Computed density of states near the Fermi level and maximum atomic spin moment for crystals that contain manganese

Calculations with PBEsol in GPAW have now been completed for 7 crystals that contain manganese, and the table presents the resulting density of states near the Fermi level and maximum atomic spin moment. The structures used here were relaxed beforehand with LDA.

```json
[
  {"crystal": "MnZnTe2", "structure": "R3m", "DOS within 0.2 eV of the Fermi level (states/eV per atom)": 0.3, "max. spin moment of an atom (μB)": 4.0},
  {"crystal": "MnSiSb2", "structure": "P3m1", "DOS within 0.2 eV of the Fermi level (states/eV per atom)": 0.5, "max. spin moment of an atom (μB)": 3.3},
  {"crystal": "MnZnTe2", "structure": "Pnnm", "DOS within 0.2 eV of the Fermi level (states/eV per atom)": 0.7, "max. spin moment of an atom (μB)": 3.0},
  {"crystal": "MnFe2Si", "structure": "Heusler", "DOS within 0.2 eV of the Fermi level (states/eV per atom)": 1.0, "max. spin moment of an atom (μB)": 2.3},
  {"crystal": "MnFe3", "structure": "P4/mmm", "DOS within 0.2 eV of the Fermi level (states/eV per atom)": 1.0, "max. spin moment of an atom (μB)": 2.2},
  {"crystal": "MnFe", "structure": "CsCl type", "DOS within 0.2 eV of the Fermi level (states/eV per atom)": 1.1, "max. spin moment of an atom (μB)": 1.5},
  {"crystal": "MnCoNi2", "structure": "C2/m", "DOS within 0.2 eV of the Fermi level (states/eV per atom)": 1.5, "max. spin moment of an atom (μB)": 0.8}
]
```

A larger maximum atomic spin moment is, for the most part, accompanied by a lower density of states near the Fermi level. Of the crystals in the table, MnCoNi2 has the highest density of states near the Fermi level, at 1.5 states/eV per atom, and MnZnTe2 (R3m) the lowest, at 0.3 states/eV per atom.